### Crystals that contain tin compared by maximum atomic spin moment and volume per atom

For 11 crystals that contain tin, we calculated the maximum atomic spin moment and volume per atom with PBE, using GPAW 26.7.0, and collect the results here.

| crystal | structure | max. spin moment of an atom (μB) | volume per atom (Å³) |
|---|---|---|---|
| VInSnC | P3m1 | 0.67 | 20.07 |
| VSnO4 | I4_1md | 1.01 | 11.32 |
| VSnPbC | P3m1 | 1.47 | 21.14 |
| Mn3Sn | P6_3/mmc | 1.70 | 13.86 |
| Ti3Mn3Sn2 | P-6m2 | 1.91 | 16.03 |
| LuMn6Ge2Sn4 | P6/mmm | 2.14 | 16.36 |
| LuMn6Sn6 | P6/mmm | 2.25 | 17.56 |
| CoGeSnO4 | Pm | 2.43 | 17.03 |
| TiCr2Sn6 | C222 | 2.75 | 21.00 |
| MnSnO4 | Cmmm | 2.76 | 11.05 |
| MnRuSn4 | I422 | 2.79 | 20.03 |

Here the maximum atomic spin moment does not follow the volume per atom in any obvious way. Mean maximum atomic spin moment: 1.05 μB for the 3 crystals that contain vanadium, 2.34 μB for the others.